### Computed maximum gap near the Fermi level and defect formation energy for a set of point defects in crystals that contain arsenic

We calculated the maximum gap near the Fermi level and defect formation energy of 18 point defects in crystals that contain arsenic with r2SCAN, using VASP, and the results are collected in the following table.

```
crystal      crystal structure                                             defect  max. gap near the Fermi level (eV)  defect formation energy (eV)
Al5GaAs3P3                P3m1   As-on-P antisite (site 3 of 3), cell of 48 atoms                               1.638                           0.2
AlGa2As3                  Imm2                Al-on-Ga antisite, cell of 30 atoms                               1.558                          -0.3
Al2In3As2P3                 Cm         In vacancy (site 1 of 3), cell of 29 atoms                               1.277                           4.4
Tl3AsSe3                   R3m                  Se interstitial, cell of 29 atoms                               1.158                           0.6
Ga6Sb2AsP3                  C2                As-on-Sb antisite, cell of 48 atoms                               0.783                          -0.7
Al3SbAsP                  P3m1                 As-on-P antisite, cell of 24 atoms                               0.728                           0.1
Al4In2As3P3                 Cm   P-on-Al antisite (site 3 of 4), cell of 36 atoms                               0.724                           3.2
Ga3InAsP3                   Cm                  In interstitial, cell of 33 atoms                               0.703                           4.7
AlGa4As5                    Cm         As vacancy (site 3 of 5), cell of 29 atoms                               0.631                           3.9
AlIn4As4P                   Cm                  Ar interstitial, cell of 31 atoms                               0.628                           3.4
AlIn4As5                  Imm2  Al-on-In antisite (site 1 of 2), cell of 30 atoms                               0.562                          -0.4
AlGaIn4As6                  Cm         As vacancy (site 3 of 4), cell of 35 atoms                               0.511                           2.8
LiAsSe2                   C2/m                  Li interstitial, cell of 33 atoms                               0.393                          -1.3
Al2GaBAs4                   Pm         As vacancy (site 2 of 4), cell of 31 atoms                               0.379                           3.7
Al4Ga2Sb5As               P3m1  Ga-on-Al antisite (site 3 of 4), cell of 36 atoms                               0.371                           0.3
Ga4In3As2P5                 Cm  As-on-Ga antisite (site 2 of 4), cell of 28 atoms                               0.368                           2.5
Ga2In6As7P                  Pm                   P interstitial, cell of 33 atoms                               0.308                           2.7
In7As5P2                   R3m   As-on-P antisite (site 2 of 2), cell of 42 atoms                               0.282                          -0.1
```

The maximum gap near the Fermi level and the defect formation energy appear to be unrelated in this table. For the As-on-P antisite in Al3SbAsP and the P-on-Al antisite in Al4In2As3P3, the maximum gap near the Fermi level is almost equal (0.728 eV and 0.724 eV), but the defect formation energy is 0.1 eV and 3.2 eV, respectively.

All defects are neutral, and their energies refer to the exchange of atoms with the pure elements.